## Calculated Debye temperature and elastic constant C33 of crystals of space group I-42d

The table lists the Debye temperature and elastic constant C33 of 14 crystals of space group I-42d, calculated with PET-OMAD-S in UPET 0.3.1.

| crystal | elastic Debye temperature (K) | C33 (GPa) |
|---|---|---|
| LiInS2 | 251 | 55.45 |
| LiBS2 | 566 | 83.04 |
| LiAlS2 | 397 | 64.24 |
| ZnSnP2 | 330 | 103.14 |
| CdSiAs2 | 287 | 86.48 |
| ZnSiP2 | 488 | 134.57 |
| CuPN2 | 668 | 337.46 |
| In2AsP | 260 | 83.55 |
| TlCuSe2 | 183 | 69.38 |
| ZnGeP2 | 409 | 122.57 |
| ZnSnSb2 | 200 | 64.27 |
| AlCuS2 | 387 | 114.92 |
| InAlN2 | 520 | 213.42 |
| GaInN2 | 463 | 201.21 |

The highest Debye temperature in the table belongs to CuPN2, at 668 K, and the lowest Debye temperature to TlCuSe2, at 183 K. Crystals with a higher elastic constant C33 tend to have a higher Debye temperature as well. In2AsP and LiAlS2 run against this tendency. In2AsP has the higher elastic constant C33 of the two (83.55 GPa against 64.24 GPa), yet its Debye temperature is lower (260 K against 397 K). A similar elastic constant C33 does not guarantee a similar Debye temperature. LiAlS2 and ZnSnSb2 have an elastic constant C33 of 64.24 GPa and 64.27 GPa but a Debye temperature of 397 K and 200 K. The series ZnSiP2 488 K, ZnGeP2 409 K, ZnSnP2 330 K replaces one element by the next one down its group. The Debye temperature falls with each replacement.